Crystals that contain gallium: minimum direct gaps

The table lists the minimum direct gaps of 11 crystals that contain gallium, calculated with r2SCAN in VASP 6.6.1. All structures had first been relaxed, using PBE. Unlike the other columns, the mean atomic mass comes from the formula alone.

```
crystal,structure,mean atomic mass (u),minimum direct gap (eV)
Lu2AlGaIn2N6,Pm,63.4,2.001
GaAlN2,R3m,31.2,3.010
Ga4Tl4TeSe6S,Amm2,108.1,0.938
LaGaO3,R-3c,51.3,4.201
La2AlGaO6,R-3,47.1,4.976
AlGa2InAs4,R3m,72.6,0.250
Ga3InN4,C2/m,47.5,1.352
Al3Ga3As4P2,Cm,54.3,1.768
GaBiO3,R-3c,65.3,2.864
Al3GaO6,R-3,24.7,5.493
AlGa2InS6,Cm,47.4,1.800
```

At 5.493 eV, the minimum direct gap of Al3GaO6 is the largest in the table. At 0.250 eV, that of AlGa2InAs4 is the smallest. Crystals with a larger minimum direct gap mostly have a lower mean atomic mass. Against this tendency, GaBiO3 has a larger minimum direct gap than Ga3InN4 (2.864 eV against 1.352 eV) and yet a higher mean atomic mass (65.3 u against 47.5 u). For the 4 crystals that contain oxygen, the mean minimum direct gap is 4.383 eV. For the rest it is 1.588 eV.